Table of maximum zone-centre phonon frequency without LO shift and density: crystals of two elements

Calculations with AM05 in Quantum ESPRESSO 7.5 give the maximum zone-centre phonon frequency without LO shift and density of the 11 crystals of two elements collected in the table. The column for mean atomic mass is included for comparison. It is fixed by the formula rather than obtained from the calculations.

```
crystal    structure  max. phonon at Γ, no LO shift (cm⁻¹)  density (g/cm³)  mean atomic mass (u)
LaH2        fluorite                                953.36             5.30                  47.0
PdO         P4_2/mmc                                594.50             8.14                  61.2
SiGe     zinc blende                                406.56             3.94                  50.4
CdS         wurtzite                                290.98             4.78                  72.2
NbAs          I4_1md                                270.07             8.14                  83.9
Mg3In     Cu3Au type                                246.03             3.49                  46.9
Ir3Si     Cu3Au type                                218.75            18.54                 151.2
AgPt3     Cu3Au type                                207.65            18.94                 173.3
Au2Pb    cubic Laves                                184.77            15.90                 200.4
LaSc2    cubic Laves                                167.84             4.32                  76.3
BiTe       rock salt                                 99.68             8.51                 168.3
```

There is a tendency for maximum zone-centre phonon frequency without LO shift and mean atomic mass to run in opposite directions: a higher maximum zone-centre phonon frequency without LO shift generally comes with a lower mean atomic mass. Compare PdO with Mg3In. The maximum zone-centre phonon frequency without LO shift of PdO is 594.50 cm⁻¹, that of Mg3In 246.03 cm⁻¹, and yet the mean atomic mass of PdO (61.2 u) is higher than that of Mg3In (46.9 u). Likewise, Ir3Si and LaSc2 do not follow the pattern. The maximum zone-centre phonon frequency without LO shift of Ir3Si is higher than that of LaSc2 (218.75 cm⁻¹ and 167.84 cm⁻¹ respectively), whereas its mean atomic mass is higher (151.2 u against 76.3 u). The highest maximum zone-centre phonon frequency without LO shift in the table belongs to LaH2, at 953.36 cm⁻¹, and the lowest to BiTe, at 99.68 cm⁻¹.